For 13 crystals that contain boron we calculated the minimum direct gaps with PBE, using FLEUR. The results are collected in the table below. Prior to these calculations, all structures were relaxed with PBEsol. Unlike the other columns, the mean atomic mass is obtained from the formula rather than from the calculations.

\begin{tabular}{lrrr}
\hline
crystal & structure & minimum direct gap (eV) & mean atomic mass (u) \\
\hline
AlB2AsP2 & I-4m2 & 0.65 & 30.91 \\
AlBAs2 & R3m & 0.54 & 46.91 \\
AlBP2 & P-4m2 & 0.71 & 24.93 \\
AlB3P4 & P-4m2 & 0.54 & 22.91 \\
AlBN2 & P-4m2 & 3.06 & 16.45 \\
B2PN & R3m & 1.38 & 16.65 \\
GaBP2 & R3m & 1.25 & 35.62 \\
Al3Ga2BN6 & P31m & 3.43 & 26.27 \\
BC2N & Pmm2 & 1.88 & 12.21 \\
Al2BN3 & I-4m2 & 3.25 & 17.80 \\
AlBPN & P3m1 & 1.34 & 20.69 \\
AlB3N4 & P-43m & 3.60 & 14.43 \\
AlBAs2 & P-4m2 & 0.69 & 46.91 \\
\hline
\end{tabular}

The series AlBN2 3.06 eV, AlBP2 0.71 eV, AlBAs2 (P-4m2) 0.69 eV differs only in one element, taken successively down a group, and the minimum direct gap falls monotonically along it. Broadly speaking, the minimum direct gap and the mean atomic mass move in opposite directions: where the former is larger, the latter is usually lower.

This tendency is not without exceptions. GaBP2 has a larger minimum direct gap than AlB3P4 (1.25 eV against 0.54 eV), yet its mean atomic mass is higher (35.62 u against 22.91 u). Another departure from the tendency concerns Al3Ga2BN6 and B2PN, with minimum direct gap values of 3.43 eV and 1.38 eV and mean atomic mass values of 26.27 u and 16.65 u, respectively, so that the larger minimum direct gap is here accompanied by the higher mean atomic mass. Crystals that contain nitrogen, of which there are 7, show a mean minimum direct gap of 2.56 eV, against 0.73 eV for the rest of the table.